Calculated elastic constant C44 and volume per atom for crystals that contain strontium

The values of elastic constant C44 and volume per atom shown here for 7 crystals that contain strontium come from HSE06 calculations carried out in VASP 6.6.1.

```
crystal           structure  C44 (GPa)  volume per atom (Å³)
SrTiO3     cubic perovskite        126                11.845
Sr2LuFeO6             Fm-3m         64                12.703
Sr2NbAlO6             Fm-3m        130                11.739
SrSnO3     cubic perovskite         91                13.374
Sr2YFeO6              Fm-3m         54                12.931
SrO               rock salt         57                17.233
SrMg2AsP               P3m1         45                24.025
```

SrMg2AsP has the largest volume per atom in the table, at 24.025 Å³, while Sr2NbAlO6 has the smallest volume per atom, at 11.739 Å³. A larger volume per atom tends to go with a lower elastic constant C44, although not in every case. Comparing SrSnO3 and Sr2LuFeO6 shows an exception. The volume per atom is larger for SrSnO3 (13.374 Å³) than for Sr2LuFeO6 (12.703 Å³). The elastic constant C44, however, is higher for SrSnO3 (91 GPa) than for Sr2LuFeO6 (64 GPa).